The table below lists the minimum direct gaps of 12 crystals of space group P2_1/m, calculated with LDA in VASP. Before these calculations, all structures were relaxed using PBEsol. The mean atomic mass is not a calculated result. It follows directly from the formula.

\begin{tabular}{lrr}
\hline
crystal & mean atomic mass (u) & minimum direct gap (eV) \\
\hline
HfSnO4 & 60.2 & 2.70 \\
PbSO3 & 57.5 & 3.22 \\
ZrHfO4 & 55.6 & 4.42 \\
HfTiO4 & 48.4 & 2.84 \\
TaVO5 & 44.6 & 1.68 \\
MgSnO2 & 43.8 & 2.26 \\
BaSO3 & 43.5 & 4.24 \\
Sc2InN3 & 41.1 & 1.22 \\
CdSO3 & 38.5 & 3.36 \\
SrSO3 & 33.5 & 4.30 \\
GeSO3 & 30.5 & 3.18 \\
Si2GeN4 & 26.4 & 3.77 \\
\hline
\end{tabular}

In this set, knowing the mean atomic mass of a crystal says little about its minimum direct gap.